Table of maximum zone-centre phonon frequency without LO shift and transverse speed of sound for crystals that contain nitrogen

We calculate the maximum zone-centre phonon frequency without LO shift and transverse speed of sound of 13 crystals that contain nitrogen. We use PET-MAD-S 1.6 and run the calculations in UPET 0.3.1. The table below shows the results.

| crystal | structure | max. phonon at Γ, no LO shift (cm⁻¹) | transverse speed of sound (km/s) |
|---|---|---|---|
| Ge3Sn3N8 | Pm | 869.06 | 2.9 |
| GaIn2N3 | Imm2 | 629.55 | 3.2 |
| Si3As3N | P6_3/m | 833.69 | 3.2 |
| VW2N3 | R32 | 554.83 | 3.4 |
| Ta2MoN3 | P-6m2 | 783.48 | 3.6 |
| Ti2TaNbN4 | Cmmm | 603.83 | 3.7 |
| ZrTaCN | P4/mmm | 561.90 | 3.7 |
| Hf2NbVN4 | P-6m2 | 697.81 | 4.1 |
| Zr3Mo3C2N4 | P-3m1 | 641.96 | 4.1 |
| HfNb3N4 | C2/m | 531.16 | 4.4 |
| Zr3CN2 | I4/mmm | 532.28 | 4.6 |
| Ti3WN4 | P-3m1 | 560.08 | 4.7 |
| YSc2N3 | Immm | 542.45 | 5.4 |

- The maximum zone-centre phonon frequency without LO shift and the transverse speed of sound tend to move in opposite directions. A higher maximum zone-centre phonon frequency without LO shift usually goes with a lower transverse speed of sound.
- An exception is Hf2NbVN4 against VW2N3. Its maximum zone-centre phonon frequency without LO shift is higher (697.81 cm⁻¹ against 554.83 cm⁻¹), yet its transverse speed of sound is higher (4.1 km/s against 3.4 km/s).
- Ge3Sn3N8 has the highest maximum zone-centre phonon frequency without LO shift in the table, at 869.06 cm⁻¹. HfNb3N4 has the lowest, at 531.16 cm⁻¹.